## Values of Debye temperature, density, elastic constant C12 and elastic constant C13 in crystals that contain tellurium

Using LAMMPS 22 Jul 2025 and Stillinger-Weber, we obtained the Debye temperature, density, elastic constant C12 and elastic constant C13 of 8 crystals that contain tellurium, listed in the table that follows.

| crystal | structure | elastic Debye temperature (K) | density (g/cm³) | C12 (GPa) | C13 (GPa) |
|---|---|---|---|---|---|
| ZnCd4Te5 | R3m | 192.2 | 5.8 | 32.62 | 28.61 |
| Cd4HgTe3Se2 | R3m | 196.1 | 6.3 | 31.79 | 29.44 |
| Cd6Hg2Te6SeS | R3m | 189.4 | 6.4 | 31.57 | 29.75 |
| Cd6TeSe3S2 | P3m1 | 257.6 | 5.5 | 33.31 | 30.35 |
| Hg2TeSe | R3m | 149.4 | 8.2 | 35.92 | 33.34 |
| Zn3CdTe3Se | P3m1 | 215.8 | 5.7 | 39.49 | 36.82 |
| ZnHg4Te4Se | I-4 | 153.0 | 7.7 | 35.20 | 37.36 |
| Hg2TeS | R3m | 154.7 | 8.0 | 39.46 | 38.98 |

Crystals with a higher density tend to have a lower Debye temperature, though not necessarily without exceptions. Compare Cd4HgTe3Se2 and ZnCd4Te5. Cd4HgTe3Se2 has the higher density, 6.3 g/cm³ against 5.8 g/cm³, yet the Debye temperature of Cd4HgTe3Se2, at 196.1 K, is higher than the 192.2 K of ZnCd4Te5. Averaged over the 5 crystals that contain cadmium, the Debye temperature is 210.2 K. For the remaining crystals it is 152.4 K. Of all the entries, Cd6TeSe3S2 reaches the highest Debye temperature (257.6 K), while Hg2TeSe has the lowest Debye temperature (149.4 K).